The values below are surface energy and mean nearest-neighbour distance of 15 films with (110) faces, computed with SevenNet-l3i5 as implemented in SevenNet 0.13.0.

```
crystal        crystal structure    film  surface energy (J/m²)  mean nearest-neighbour distance (Å)
Hf2NiRu(110)             Heusler   6.8 Å                  1.205                                2.668
AlPt(110)              CsCl type  19.7 Å                  0.837                                2.629
AlCu(110)                 P4/mmm   6.0 Å                  1.220                                2.576
TiAlNiRu(110)               P4mm   6.4 Å                  1.671                                2.529
TiNbSi4(110)                F222   8.3 Å                  2.328                                2.507
AlCo2Pt(110)                Pmmm   6.4 Å                  1.831                                2.485
Al2CoRu(110)             Heusler   4.1 Å                  2.069                                2.467
Mn2CoSi(110)               F-43m   4.0 Å                  2.211                                2.386
Co(110)                      fcc   7.5 Å                  2.269                                2.385
YScN2(110)                P4/mmm   7.1 Å                  0.882                                2.287
Cs3AlF6(110)               Fm-3m  13.0 Å                  0.276                                2.178
BAs(110)             zinc blende  10.2 Å                  1.018                                2.049
Nb2Cr2CN(110)               P4mm   4.3 Å                  2.028                                2.020
SiO2(110)                 rutile  14.8 Å                  1.184                                1.753
BeO(110)                P4_2/mnm   4.9 Å                  1.273                                1.546
```

In this table, mean nearest-neighbour distance and surface energy show no clear relation. In mean nearest-neighbour distance, BAs(110) and Nb2Cr2CN(110) are close, at 2.049 Å and 2.020 Å, yet in surface energy they are well apart, at 1.018 J/m² and 2.028 J/m².